### Mean nearest-neighbour distance, Debye temperature and elastic constant C44 for a set of crystals of two elements

The table lists 12 crystals of two elements together with their mean nearest-neighbour distance, Debye temperature and elastic constant C44, calculated with MACE-MPA-0 in MACE 0.3.16.

| crystal | mean nearest-neighbour distance (Å) | elastic Debye temperature (K) | C44 (GPa) |
|---|---|---|---|
| KBi2 (cubic Laves) | 3.59 | 110.46 | 8.7 |
| YSn3 (Cu3Au type) | 3.34 | 181.04 | 27.8 |
| CdSe (rock salt) | 2.87 | 229.14 | 24.0 |
| AgMo (R-3m) | 2.77 | 207.80 | 33.8 |
| Pd4Mo (I4/m) | 2.75 | 354.31 | 113.0 |
| AlIr (CsCl type) | 2.61 | 400.03 | 133.9 |
| ZrCo2 (cubic Laves) | 2.59 | 322.49 | 50.5 |
| ReW3 (P4_2/mmc) | 2.59 | 298.17 | 74.7 |
| CuRu (P4/mmm) | 2.59 | 341.86 | 113.4 |
| Fe7Ni2 (P-31m) | 2.53 | 287.01 | 31.3 |
| Ni4Re (I4/m) | 2.51 | 470.62 | 157.2 |
| Si3Ge (P3m1) | 2.39 | 480.20 | 42.4 |

The highest elastic constant C44 in the table belongs to Ni4Re, with 157.2 GPa, and the lowest to KBi2, with 8.7 GPa. A higher elastic constant C44 goes, as a rule, with a higher Debye temperature. An exception is CuRu compared with Si3Ge. Although CuRu has the higher elastic constant C44, 113.4 GPa against 42.4 GPa, its Debye temperature of 341.86 K is lower than the 480.20 K of Si3Ge.